The table below lists the band gap and effective electron mass of 13 crystals that contain tin, as calculated with PBE in CP2K. The mean atomic mass is included for reference. It is fixed by the formula and does not come from the calculations.

```
crystal             mean atomic mass (u)  band gap (eV)  electron mass (mₑ)
TiGe2SnO6 (R3m)                    40.78          1.459                1.33
SnPTe3 (P2_1/c)                   106.50          0.452                0.34
Tl2SnCl6 (Fm-3m)                   82.24          2.348                0.57
MgCd2SnSe4 (Pmm2)                  85.46          0.979                0.32
Ge3SnO8 (Cmmm)                     38.72          0.793                0.17
Cd2SiSnN4 (Pc)                     53.46          0.722                0.14
KYSn2O6 (P4/mmm)                   46.14          1.044                0.19
Mg3Sn3Se2S4 (P2/c)                 59.60          0.765                0.25
Si3GeSn2N8 (Pm)                    36.17          1.947                0.33
ZrSi2SnO8 (Cm)                     32.84          3.568                1.00
MgSnB2O6 (R-3)                     26.06          3.589                0.68
HfCd4SnO8 (P2/m)                   62.49          0.842                0.18
Sn4SeS7 (R3m)                      64.85          0.920                0.42
```

On the whole, a larger band gap is accompanied by a larger effective electron mass, though some exceptions occur. The trend does not hold for KYSn2O6 and SnPTe3: although KYSn2O6 has the larger band gap of the two (1.044 eV against 0.452 eV), its effective electron mass of 0.19 mₑ is smaller than the 0.34 mₑ of SnPTe3. Another case of this kind is found when Tl2SnCl6 is compared with TiGe2SnO6. The larger band gap belongs to Tl2SnCl6 (2.348 eV versus 1.459 eV), but an effective electron mass of 0.57 mₑ is obtained for it, which is smaller than the 1.33 mₑ of TiGe2SnO6. The table may be divided into the 3 crystals that contain cadmium and the others. The mean effective electron mass is 0.21 mₑ in the first group and 0.53 mₑ in the second. The effective electron mass ranges from 0.14 mₑ for Cd2SiSnN4 to 1.33 mₑ for TiGe2SnO6.